**Crystals that contain silicon: minimum direct gaps**

Here we collect calculated minimum direct gaps for 13 crystals that contain silicon. The calculations used LDA (VWN) and were run in FLEUR. Structural relaxation was done beforehand with r2SCAN. Unlike the other columns, the mean atomic mass follows from the chemical formula and needs no calculation.

```
crystal         structure  minimum direct gap (eV)  mean atomic mass (u)
SiPb2O4            I4/mmm                     1.93                 72.35
Li2HgSiSe4          I-42m                     1.21                 69.80
HfSiC2             P6_3mc                     0.99                 57.65
HfSiC2               P3m1                     1.28                 57.65
MgSiAs2             I-42d                     1.13                 50.56
CaCu2SiSeS3            Cm                     1.64                 46.30
Zn2SiSnO6              R3                     2.54                 37.35
ZrSiC2               P3m1                     0.83                 35.83
Si5Ge               P-3m1                     0.96                 35.51
Si5Ge                Pmma                     0.59                 35.51
Mg2Si        antifluorite                     1.78                 25.56
Si3GeO8              Pmmm                     4.00                 23.74
Si3GeO8              C2/m                     3.95                 23.74
```

Looking at the minimum direct gap column, the largest value is 4.00 eV for Si3GeO8 (Pmmm) and the smallest is 0.59 eV for Si5Ge (Pmma). Sorting the table by mean atomic mass does not bring the minimum direct gap into any recognizable order. The 4 crystals that contain oxygen have a mean minimum direct gap of 3.10 eV, compared with 1.16 eV for the others.